Results for crystals that contain aluminium: volume per atom, density and effective electron mass

Calculations with rVV10 in the unnamed plane-wave code gave the volume per atom, density and effective electron mass listed here for 16 crystals that contain aluminium.

```
crystal      structure  volume per atom (Å³)  density (g/cm³)  electron mass (mₑ)
AlGeTe3          P-31m                30.806              5.2               0.084
Al2Bi2Te3S3         Pm                27.696              5.7               0.222
RbKAl2Cl8         Cmmm                26.334              2.4               0.457
ZnAlGaSiAs4        I-4                23.245              4.4               0.046
AlBP2             Amm2                20.531              2.0               0.551
AlB5As6          P-62m                20.499              3.6               0.330
AlB5P6           P-62m                18.059              2.0               0.303
Al2B2AsN3         Pmm2                14.353              2.8               0.406
AlB2PN2             Cm                13.736              2.2               0.471
ScAl2InN4         P3m1                13.050              4.3               0.266
AlBN2             Pmma                12.063              2.3               0.478
AlGa4InN6         Cmm2                11.633              6.0               0.121
AlGa2InO6           Cm                11.511              5.4               0.232
AlBN2             Pmm2                11.349              2.4               0.470
AlGaB2N4          Pmm2                11.264              3.2               0.489
AlB2N3            C2/m                10.756              2.3               0.493
```

Crystals with a higher density mostly had a smaller effective electron mass. AlGaB2N4 and AlB5P6 went against this. AlGaB2N4 had the higher density, 3.2 g/cm³ against 2.0 g/cm³, but its effective electron mass, 0.489 mₑ, was larger than the 0.303 mₑ of AlB5P6. Across the table, the 9 crystals that contain boron had a mean density of 2.5 g/cm³, and the others one of 4.8 g/cm³.